We calculated the minimum direct gap and volume per atom for 6 crystals that contain gallium and collected the results in the table below. The method was PBE0, and the program was the unnamed code. We did not calculate the mean atomic mass. It came straight from the formula of each crystal.

```
crystal,structure,mean atomic mass (u),minimum direct gap (eV),volume per atom (Å³)
Ga3AlN4,R3m,36.5,4.159,11.1
AlGa3P4,R3m,45.0,3.307,20.4
Ga3AlAs4,R3m,67.0,2.123,22.9
GaCuSe2,I-42d,72.8,2.019,22.1
Ga2In5As7,R3m,88.4,0.954,26.8
Ga2In5P7,R3m,66.5,2.083,24.1
```

The largest volume per atom in the table belonged to Ga2In5As7, with 26.8 Å³, and the smallest to Ga3AlN4, with 11.1 Å³. As a rule, a larger volume per atom went along with a smaller minimum direct gap in this table. The rule was a tendency, and it had exceptions. The trend breaks for Ga3AlAs4 and GaCuSe2. Although the volume per atom of Ga3AlAs4 is larger (22.9 Å³, compared with 22.1 Å³ for GaCuSe2), the minimum direct gap of Ga3AlAs4 is larger (2.123 eV, compared with 2.019 eV). It was also useful to average by group. For the 3 crystals that contain aluminium, the mean volume per atom came to 18.1 Å³, compared with 24.3 Å³ for the remaining crystals.